### Table of shear modulus, maximum zone-centre phonon frequency without LO shift and density, crystals of space group I-4m2 that contain selenium

The table gives shear modulus, maximum zone-centre phonon frequency without LO shift and density of 16 crystals of space group I-4m2 that contain selenium. These are calculated values, obtained with MACE-MPA-0 in MACE.

| crystal | shear modulus (GPa) | max. phonon at Γ, no LO shift (cm⁻¹) | density (g/cm³) |
|---|---|---|---|
| Mg3Se2S | 18.2 | 319.72 | 2.81 |
| RbMg2AsSe | 6.3 | 292.48 | 2.94 |
| Mg3Te2Se | 13.9 | 273.30 | 3.56 |
| MgScSe2I | 12.8 | 276.68 | 3.88 |
| Zn3Se2S | 28.0 | 275.83 | 4.74 |
| Mg2HgTe2Se | 14.3 | 252.81 | 4.90 |
| MnCdTeSe | 12.5 | 190.28 | 4.96 |
| ScPbSe2I | 12.9 | 212.13 | 4.99 |
| Mg3Hg2Se5 | 15.5 | 289.89 | 5.03 |
| Cd5TeSe2S2 | 13.8 | 247.87 | 5.09 |
| Ga2AgAsSe2 | 17.7 | 242.25 | 5.26 |
| Cd5TeSe4 | 12.9 | 185.72 | 5.30 |
| Cd5Te4Se | 11.9 | 170.06 | 5.40 |
| In2CuSbSe2 | 17.6 | 188.41 | 5.49 |
| In2CuBiSe2 | 14.6 | 180.63 | 6.16 |
| CdHgTeSe | 13.2 | 147.70 | 6.39 |

Crystals with a higher maximum zone-centre phonon frequency without LO shift mostly have a lower density. The trend fails for Mg3Hg2Se5 and Mg3Te2Se. Of the two, Mg3Hg2Se5 has the higher maximum zone-centre phonon frequency without LO shift, at 289.89 cm⁻¹ against 273.30 cm⁻¹. Yet its density of 5.03 g/cm³ is higher than the 3.56 g/cm³ of Mg3Te2Se. The maximum zone-centre phonon frequency without LO shift of Mg3Se2S is the highest in the set (319.72 cm⁻¹). The maximum zone-centre phonon frequency without LO shift of CdHgTeSe is the lowest (147.70 cm⁻¹).